## The minimum direct gaps of crystals that contain germanium

Using HSE06 in VASP, we calculated the minimum direct gaps of 11 crystals that contain germanium, and the results are collected in the table below. The structures used here come from an earlier relaxation with PBE+D3(BJ), a different method from the one used for the values. Unlike the other columns, the mean atomic mass was not calculated but simply read off the chemical formula.

| crystal | structure | mean atomic mass (u) | minimum direct gap (eV) |
|---|---|---|---|
| HfGeSn3Se5S5 | P3m1 | 77.49 | 1.034 |
| GeSe2 | P4_2/nmc | 76.86 | 1.033 |
| GeAsSe | Pnna | 75.51 | 2.054 |
| MgGeBr6 | R3 | 72.04 | 2.501 |
| GeSn3S8 | P2/m | 57.10 | 1.817 |
| GeSn3O8 | P2/m | 46.40 | 3.467 |
| GeC | P6_3/mmc | 42.32 | 1.961 |
| SiGeP2 | P3m1 | 40.67 | 1.704 |
| GeO2 | P4_2/nmc | 34.88 | 3.975 |
| GeSiC2 | P-6m2 | 31.18 | 2.310 |
| MgGeO3 | P4mm | 28.99 | 4.110 |

For minimum direct gap, MgGeO3 sits at the upper end of the table with 4.110 eV and GeSe2 at the lower end with 1.033 eV. Where the mean atomic mass is higher, the minimum direct gap is usually smaller.

One pair that breaks the pattern is MgGeBr6 and SiGeP2. Although MgGeBr6 has a higher mean atomic mass (72.04 u, compared with 40.67 u for SiGeP2), its minimum direct gap is larger (2.501 eV, compared with 1.704 eV). Another pair that goes against the trend is GeAsSe and GeSn3S8. Although GeAsSe has a higher mean atomic mass (75.51 u, against 57.10 u for GeSn3S8), its minimum direct gap is larger: 2.054 eV as opposed to 1.817 eV. Among the 3 crystals that contain oxygen, the mean minimum direct gap comes to 3.851 eV, whereas the other crystals average 1.802 eV.